# Results for crystals of three elements: band gaps

Using VASP 6.6.1 at the LAK level, we calculated the band gaps of 9 crystals of three elements. The results are tabulated below. The geometries used here were obtained from an earlier relaxation with PBEsol. The mean atomic mass is derived from the formula alone and is included for reference.

```
crystal            band gap (eV)  mean atomic mass (u)
K2ClF (P4/mmm)              5.70                    33
NiIr3Si4 (R3)               0.00                    93
HgPbSe2 (P3m1)              0.79                   141
AlBAs2 (P-4m2)              1.06                    47
LaRu3Si2 (P6/mmm)           0.00                    83
LiCoO2 (R-3m)               2.31                    24
CuAuSn8 (C222)              0.00                   121
SrTiO3 (I4/mcm)             2.58                    37
ZnCdTe2 (P4/mmm)            0.00                   108
```

Crystals with a higher mean atomic mass generally have a smaller band gap, although the trend is not without exceptions. HgPbSe2 and NiIr3Si4 go against this tendency. HgPbSe2 has the higher mean atomic mass (141 u against 93 u), yet its band gap is larger (0.79 eV against 0.00 eV).